Calculated net spin moment per atom and energy above the bulk for single layers that contain oxygen

I ran PBE+D3(BJ) calculations in VASP 6.6.1 for 12 single layers that contain oxygen. The table gives their net spin moment per atom and energy above the bulk.

| crystal | net moment per atom (μB) | energy above the bulk (J/m²) |
|---|---|---|
| VBrClO | 0.2 | 0.267 |
| MnCo2O6 | 0.5 | 0.309 |
| Ca2FeClO3 | 0.6 | 0.481 |
| CoNiO4 | 0.2 | 0.330 |
| CrNiO4 | 0.3 | 0.319 |
| CoO2 | 0.3 | 0.319 |
| V2WMoO10 | 0.1 | 0.613 |
| CoSO | 0.3 | 0.600 |
| V2BrClO2 | 0.7 | 0.277 |
| Mn3CrO8 | 0.9 | 0.262 |
| VClO | 0.7 | 0.262 |
| Mn2CrO6 | 0.9 | 0.256 |

Crystals with a higher energy above the bulk mostly have a smaller net spin moment per atom. It is a tendency, not a strict rule. Ca2FeClO3 is one case that doesn't fit. Its energy above the bulk of 0.481 J/m² is higher than the 0.267 J/m² of VBrClO. Its net spin moment per atom of 0.6 μB is larger than the 0.2 μB of VBrClO. Similar energy above the bulk doesn't mean similar net spin moment per atom here. VBrClO and Mn3CrO8 have 0.267 J/m² and 0.262 J/m² for the first, and 0.2 μB and 0.9 μB for the second. For energy above the bulk, V2WMoO10 is at the top with 0.613 J/m². Mn2CrO6 is at the bottom with 0.256 J/m².